## Band gap, electron affinity and ionisation energy of films that contain arsenic

This table gives band gap, electron affinity and ionisation energy for 6 films that contain arsenic. Calculations done in VASP at the RPBE+D3 level. Geometry came from an earlier relaxation with PBE, not with the method used here.

| crystal | crystal structure | film | band gap (eV) | electron affinity (eV) | ionisation energy (eV) |
|---|---|---|---|---|---|
| AlInAsP(11-20) | R3m | 8.2 Å | 1.41 | 3.820 | 5.2 |
| Al3AsP2(11-20) | P3m1 | 7.9 Å | 1.35 | 4.189 | 5.5 |
| K4BeAsP(11-20) | R3m | 5.7 Å | 0.45 | 1.452 | 1.9 |
| Al3In3Sb2AsP3(10-10) | P31m | 18.9 Å | 0.46 | 3.889 | 4.4 |
| AlIn2As2P(010) | Cm | 8.4 Å | 1.33 | 3.795 | 5.1 |
| Ga2SbAs(110) | – | 9 Å, As at the surface | 0.61 | 4.040 | 4.7 |

For band gap, AlInAsP(11-20) is at the top with 1.41 eV and K4BeAsP(11-20) at the bottom with 0.45 eV. Trend: higher ionisation energy, larger band gap. It holds for most rows, not all. One case that does not fit: Al3AsP2(11-20) against AlInAsP(11-20). The ionisation energy of Al3AsP2(11-20) is higher (5.5 eV against 5.2 eV). Its band gap is smaller (1.35 eV against 1.41 eV).